### Crystals that contain nitrogen: calculated density, volume per atom and formation energy

I ran r2SCAN calculations in the unnamed code for 9 crystals that contain nitrogen, and the table gives the resulting density, volume per atom and formation energy. Unlike the other columns, the mean atomic mass came from the formula alone. The calculations did not establish that every crystal here can be made. Several are known only on paper.

| crystal | density (g/cm³) | mean atomic mass (u) | volume per atom (Å³) | formation energy (eV/atom) |
|---|---|---|---|---|
| AlGa3P2N2 (I4/mmm) | 5.174 | 40.76 | 13.08 | 0.179 |
| Ga3PN2 (P3m1) | 5.278 | 44.69 | 14.06 | -0.346 |
| W3Mo5N8 (C2/m) | 11.843 | 71.46 | 10.02 | -0.405 |
| TiMo3N4 (Pm-3m) | 8.176 | 48.97 | 9.95 | -0.573 |
| Ca4Bi2PN (Amm2) | 4.878 | 77.91 | 26.52 | -0.890 |
| Ti4In2NO (P-3m1) | 6.561 | 56.39 | 14.27 | -1.327 |
| HfNb2N3 (C2/m) | 10.159 | 67.72 | 11.07 | -1.395 |
| HfTiN2 (P-6m2) | 9.970 | 63.59 | 10.59 | -1.803 |
| YSc2N3 (C2/m) | 4.896 | 36.81 | 12.48 | -2.068 |

Across these crystals, knowing the formation energy told little about the volume per atom. AlGa3P2N2 had the highest formation energy in the table (0.179 eV/atom), and YSc2N3 had the lowest formation energy (-2.068 eV/atom). Averaged over the 3 crystals that contain phosphorus, the formation energy was -0.352 eV/atom. For the others the mean was -1.262 eV/atom.